For 8 crystals of space group R3m, the band gaps given here were computed at the PBE level using Elk. Before these calculations, all structures were relaxed with PBEsol. The mean atomic mass column follows from the formula of each crystal and is included for reference.

```json
[
  {"crystal": "InAlSb2", "mean atomic mass (u)": 96.33, "band gap (eV)": 0.46},
  {"crystal": "InAuP2", "mean atomic mass (u)": 93.43, "band gap (eV)": 0.00},
  {"crystal": "GaBSb2", "mean atomic mass (u)": 81.01, "band gap (eV)": 0.00},
  {"crystal": "GaBAs2", "mean atomic mass (u)": 57.59, "band gap (eV)": 0.26},
  {"crystal": "ZnGeN2", "mean atomic mass (u)": 41.51, "band gap (eV)": 0.00},
  {"crystal": "Si3Ge", "mean atomic mass (u)": 39.22, "band gap (eV)": 0.53},
  {"crystal": "GaBP2", "mean atomic mass (u)": 35.62, "band gap (eV)": 0.40},
  {"crystal": "Al2PN", "mean atomic mass (u)": 24.74, "band gap (eV)": 0.00}
]
```

Comparing the mean atomic mass with the band gap across the table reveals no consistent pattern.